We calculated the density of states near the Fermi level and Fermi velocity of 7 crystals of two elements with LDA. The calculations were run in GPAW 26.7.0 with local orbitals. The results are in the table. The crystal structures were relaxed with r2SCAN+D3(BJ) before these calculations. We did not calculate the mean atomic mass. It comes directly from the formula of each crystal.

| crystal | DOS within 0.2 eV of the Fermi level (states/eV per atom) | mean atomic mass (u) | mean Fermi velocity (×10⁵ m/s) |
|---|---|---|---|
| VS2 (CdI2 type) | 0.74 | 38.4 | 3.061 |
| HfTe2 (CdI2 type) | 0.28 | 144.6 | 4.352 |
| GaSe (rock salt) | 0.40 | 74.3 | 10.268 |
| TiTe2 (CdI2 type) | 0.50 | 101.0 | 3.908 |
| HgF (zinc blende) | 0.39 | 109.8 | 6.162 |
| CuBr2 (C2/m) | 0.67 | 74.5 | 3.480 |
| GaSe (P6_3/mmc) | 0.37 | 74.3 | 6.925 |

VS2 has the highest density of states near the Fermi level in the table, at 0.74 states/eV per atom. HfTe2 has the lowest density of states near the Fermi level, at 0.28 states/eV per atom. The Fermi velocity and the density of states near the Fermi level tend to move in opposite directions. A crystal with a higher Fermi velocity usually has a lower density of states near the Fermi level. Compare GaSe (rock salt) with HfTe2. The Fermi velocity is higher for GaSe (rock salt) (10.268 ×10⁵ m/s) than for HfTe2 (4.352 ×10⁵ m/s). But the density of states near the Fermi level of GaSe (rock salt) (0.40 states/eV per atom) is higher than that of HfTe2 (0.28 states/eV per atom).